## Calculated distance to the site's neighbours, change in volume per atom, maximum atomic spin moment and substitution energy of point defects in crystals that contain germanium

For 13 point defects in crystals that contain germanium, the distance to the site's neighbours, change in volume per atom, maximum atomic spin moment and substitution energy given below were obtained from r2SCAN calculations performed with the unnamed plane-wave code.

```
crystal	crystal structure	defect	mean distance to neighbours (Å)	change in volume (%)	max. spin moment of an atom (μB)	substitution energy (eV)
GeO2	P4_2/mnm	Na-doped, cell of 48 atoms	2.0955	2.5	0.42	7.9
In2Ge2O7	Fd-3m	P-doped, cell of 44 atoms	2.2915	4.2	0.29	6.8
Si5GeN8	Pm	C-doped, cell of 42 atoms	1.8127	0.9	0.40	3.4
Si3Ge3N8	P-6	C-doped, cell of 42 atoms	1.8521	0.9	0.43	3.1
Si3GeO8	C2	Al-doped, cell of 48 atoms	1.7337	1.8	0.17	2.8
Ge3N4	P31c	C-doped, cell of 28 atoms	1.8954	1.1	0.47	2.7
ZnGeN2	P3m1	Sb-doped, cell of 36 atoms	2.1337	2.6	0.14	2.4
SiGe	P-6m2	N-doped, +0.8% biaxial strain in the (0001) plane, cell of 36 atoms	2.1847	0.1	0.19	1.9
Ge2SnO6	C2/c	Ga-doped, cell of 36 atoms	1.9929	-0.9	0.25	1.9
Sc2Ge2O7	C2/m	B-doped, cell of 33 atoms	1.4943	-3.2	0.54	1.0
Th2SiGeO8	I-4m2	B-doped, cell of 48 atoms	1.4892	-2.0	0.17	0.9
MnGaGe	P4/nmm	Al-doped, cell of 24 atoms	2.6673	-5.6	2.83	-0.1
CdGeP2	I-42d	Ti-doped, cell of 32 atoms	2.4792	-0.5	1.26	-0.3
```

The change in volume per atom tends to be larger where the substitution energy is higher, although the trend is not strict. Not all crystals follow this pattern. The substitution energy is higher for C-doped Si5GeN8 (3.4 eV) than for Sb-doped ZnGeN2 (2.4 eV), whereas the change in volume per atom of C-doped Si5GeN8 (0.9 %) is smaller than that of Sb-doped ZnGeN2 (2.6 %). The energies of the neutral defects studied here correspond to the exchange of atoms with the pure elements.